**Table of elastic constant C11, degree of spin polarisation near the Fermi level and lattice parameter a for crystals of the CsCl type**

The table below lists the elastic constant C11, degree of spin polarisation near the Fermi level and lattice parameter a of 11 crystals of the CsCl type, all calculated with PBEsol in VASP 6.6.1.

| crystal | C11 (GPa) | degree of spin polarisation (%) | a (Å) |
|---|---|---|---|
| HfV | 132.1 | 16.54 | 3.26 |
| GdMn | 57.3 | 38.62 | 3.48 |
| CaMn | 42.1 | 48.31 | 3.61 |
| CoSn | 151.8 | 61.14 | 3.10 |
| MnPt | 131.5 | 40.64 | 3.08 |
| CuRh | 221.9 | 18.78 | 2.93 |
| GaFe | 266.6 | 72.93 | 2.85 |
| ZrV | 139.3 | 13.50 | 3.31 |
| ZnCo | 212.5 | 80.19 | 2.83 |
| CoAg | 146.7 | 73.88 | 3.01 |
| InCo | 183.9 | 31.73 | 3.08 |

The elastic constant C11 ranges from 42.1 GPa for CaMn up to 266.6 GPa for GaFe. Crystals with a larger lattice parameter a tend to have a lower elastic constant C11.

Contrary to this tendency, ZrV has a larger lattice parameter a than MnPt (3.31 Å against 3.08 Å), while its elastic constant C11 is higher (139.3 GPa against 131.5 GPa). A mean elastic constant C11 of 77.0 GPa is found for the 3 crystals that contain manganese, against 181.8 GPa for all the others.